Computed density, formation energy and maximum zone-centre phonon frequency without LO shift across crystals of space group P4/mmm

This brief covers 12 crystals of space group P4/mmm. Their density, formation energy and maximum zone-centre phonon frequency without LO shift were calculated with PBE, run in VASP 6.6.1.

```
crystal     density (g/cm³)  formation energy (eV/atom)  max. phonon at Γ, no LO shift (cm⁻¹)
ZnSnO2                 6.51                      -0.851                                158.99
CuRu                  10.41                       0.379                                241.59
Al3Pt                  7.30                      -0.464                                296.15
Li2MgBi                4.85                      -0.353                                296.42
Na2CaIN                3.22                      -0.623                                303.72
Ba3ZnP2O               4.13                      -1.275                                413.94
Ba2ScBiO6              6.70                      -2.359                                576.14
SnPbSO2                7.36                      -0.871                                586.99
Ba2AlSbO6              6.46                      -2.368                                636.53
LiZr2SbO6              4.85                      -2.350                                761.13
Sr3Ti2SnO9             5.37                      -2.824                                761.26
LuAl2BiO6              8.50                      -2.570                                777.41
```

The maximum zone-centre phonon frequency without LO shift of LuAl2BiO6 is the highest in the table, at 777.41 cm⁻¹, and that of ZnSnO2 the lowest, at 158.99 cm⁻¹. On the whole, the maximum zone-centre phonon frequency without LO shift falls as the formation energy rises. Compare Li2MgBi with ZnSnO2: the formation energy is -0.353 eV/atom against -0.851 eV/atom, so higher for Li2MgBi, while the maximum zone-centre phonon frequency without LO shift of Li2MgBi is higher, 296.42 cm⁻¹ against 158.99 cm⁻¹. The mean maximum zone-centre phonon frequency without LO shift is 584.05 cm⁻¹ over the 8 crystals that contain oxygen and 284.47 cm⁻¹ over the remainder.